**Volume per atom, density of states near the Fermi level and density of crystals of space group Pmm2**

The 7 crystals of space group Pmm2 in this table are compared by volume per atom, density of states near the Fermi level and density. The calculations used PBEsol and were run in Quantum ESPRESSO. The mean atomic mass follows from the formula of each crystal and therefore does not depend on the calculations.

```
crystal    mean atomic mass (u)  volume per atom (Å³)  DOS within 0.2 eV of the Fermi level (states/eV per atom)  density (g/cm³)
BaCaIN                     79.6                 32.64                                                       0.12            4.049
Zr2TiWSi4                  65.8                 16.19                                                       0.44            6.752
ZrNbN2                     53.0                 11.30                                                       0.52            7.793
HfSiC2                     57.6                 12.24                                                       0.37            7.821
Fe2CoNi                    57.3                 10.92                                                       0.93            8.716
FeCo                       57.4                 10.93                                                       0.88            8.719
ZrW3Si4                    94.4                 15.30                                                       0.42           10.244
```

Of the crystals listed, Fe2CoNi has the highest density of states near the Fermi level, 0.93 states/eV per atom, and BaCaIN has the lowest, 0.12 states/eV per atom. With some exceptions, the crystals with higher densities of states near the Fermi level are those with smaller volumes per atom. Compare Zr2TiWSi4 (density of states near the Fermi level 0.44 states/eV per atom, volume per atom 16.19 Å³) with HfSiC2 (density of states near the Fermi level 0.37 states/eV per atom, volume per atom 12.24 Å³). The density of states near the Fermi level is higher for Zr2TiWSi4, but the volume per atom is larger, contrary to the tendency.